# Calculated volume per atom and density of crystals of space group P4/mmm

The table holds calculated volume per atom and density of 7 crystals of space group P4/mmm. Method: MACE-MPA-0. Program: MACE 0.3.16. The mean atomic mass follows directly from the formula. It was not calculated.

| crystal | mean atomic mass (u) | volume per atom (Å³) | density (g/cm³) |
|---|---|---|---|
| TlAgI2 | 141.5 | 33.2 | 7.09 |
| ZnPt | 130.2 | 14.6 | 14.83 |
| Zn2Cd2SO3 | 54.5 | 13.9 | 6.50 |
| KLaSn2O6 | 51.1 | 13.8 | 6.15 |
| CsNaNb2O6 | 43.8 | 13.7 | 5.30 |
| KScTi2O6 | 27.6 | 11.6 | 3.96 |
| TaCrC2 | 64.2 | 10.0 | 10.66 |

A higher density mostly goes with a higher mean atomic mass. ZnPt and TlAgI2 break the trend. The density is higher for ZnPt (14.83 g/cm³) than for TlAgI2 (7.09 g/cm³). The mean atomic mass is lower for ZnPt (130.2 u) than for TlAgI2 (141.5 u). The atoms of TlAgI2 are heavier than those of ZnPt. Yet TlAgI2 is less dense. The reason is volume. The volume per atom is 33.2 Å³ for TlAgI2 and 14.6 Å³ for ZnPt. Density equals mean atomic mass divided by volume per atom. Split the table by whether the crystals contain oxygen. The 4 that do have a mean density of 5.48 g/cm³. The others have a mean of 10.86 g/cm³.